Calculations with PBEsol, carried out in Quantum ESPRESSO 7.5, provided the elastic constant C12 and isotopically pure lattice thermal conductivity at 300 K of the 7 crystals with the rock-salt structure given in the table.

| crystal | C12 (GPa) | lattice thermal conductivity at 300 K, single isotopes (W/(m K)) |
|---|---|---|
| ZnO | 153.9 | 9.46 |
| SrO | 49.0 | 12.16 |
| MgS | 40.9 | 19.34 |
| NaF | 22.1 | 15.33 |
| SrS | 18.6 | 12.86 |
| CaTe | 13.7 | 10.61 |
| SrTe | 10.4 | 9.64 |

Of the crystals listed, ZnO has the highest elastic constant C12 (153.9 GPa) and SrTe the lowest elastic constant C12 (10.4 GPa). When the crystals are compared by elastic constant C12, no consistent trend in the isotopically pure lattice thermal conductivity at 300 K is observed.